# Surface energy, work function and mean nearest-neighbour distance of films that contain aluminium: calculated values

For 9 films that contain aluminium, the surface energy, work function and mean nearest-neighbour distance were calculated with PBE using the unnamed code, and the values are given below.

| crystal | crystal structure | film | surface energy (J/m²) | work function (eV) | mean nearest-neighbour distance (Å) |
|---|---|---|---|---|---|
| LaAl3Ag(100) | I4mm | 10.9 Å | 1.109 | 3.91 | 2.747 |
| TiAlCu2(110) | P4mm | 8.3 Å | 1.534 | 4.27 | 2.508 |
| AlCu3(001) | Pmmn | 4.6 Å | 1.245 | 4.70 | 2.508 |
| LiAl(110) | Fd-3m | 15.7 Å | 0.730 | 4.02 | 2.730 |
| Ti2AlGa(110) | Pmmm | 11.6 Å | 1.627 | 4.27 | 2.778 |
| LiAl3(311) | Cu3Au type | 12.1 Å | 0.952 | 3.98 | 2.772 |
| Al2CoNi(110) | P4/mmm | 6.1 Å | 1.782 | 4.78 | 2.446 |
| HfNbAl6(010) | C2/m | 9.7 Å | 1.875 | 4.26 | 2.714 |
| Al4CuRu(100) | P4/nmm | 4.1 Å | 1.308 | 4.37 | 2.441 |

The smallest work function was calculated for LaAl3Ag(100) and the largest for Al2CoNi(110), with values of 3.91 eV and 4.78 eV respectively. A tendency is seen for the work function to fall as the mean nearest-neighbour distance rises: a larger mean nearest-neighbour distance mostly goes with a smaller work function. Against the trend, a larger mean nearest-neighbour distance is found for Ti2AlGa(110) than for LiAl(110) (2.778 Å and 2.730 Å), whereas the work function of Ti2AlGa(110) is larger: 4.27 eV, compared with 4.02 eV.